Table of maximum atomic spin moment and density of states near the Fermi level: films with (001) faces

The following 11 films with (001) faces were calculated with PBEsol in GPAW 26.7.0, and the table reports their maximum atomic spin moment and density of states near the Fermi level.

```
crystal       crystal structure                     film  max. spin moment of an atom (μB)  DOS within 0.2 eV of the Fermi level (states/eV per atom)
Ni2Pt(001)                 P2/m                   18.8 Å                              0.85                                                        1.6
CoNi(001)                  Pmmn                    8.5 Å                              1.90                                                        1.3
Co2Ir3(001)                   –  10 Å, Co at the surface                              1.79                                                        1.3
MnCo3(001)                    –   8 Å, Mn at the surface                              2.67                                                        1.3
Co2PdPt(001)                  –   9 Å, Pd at the surface                              1.96                                                        1.3
CoPd(001)                     –   9 Å, Pd at the surface                              1.97                                                        1.3
Ni2CuAg(001)                  –   8 Å, Ag at the surface                              0.36                                                        1.2
NiCu(001)                  C2/m                   11.5 Å                              0.28                                                        1.2
FeNi(001)                     –   8 Å, Fe at the surface                              2.83                                                        0.9
Fe2C(001)                  Pnnm                    5.6 Å                              2.08                                                        0.9
AlGaCo(001)                   –   8 Å, Ga at the surface                              0.90                                                        0.5
```

Among the crystals listed, FeNi(001) has the largest maximum atomic spin moment, at 2.83 μB, while NiCu(001) has the smallest, at 0.28 μB. In this set of crystals, the density of states near the Fermi level shows no clear dependence on the maximum atomic spin moment.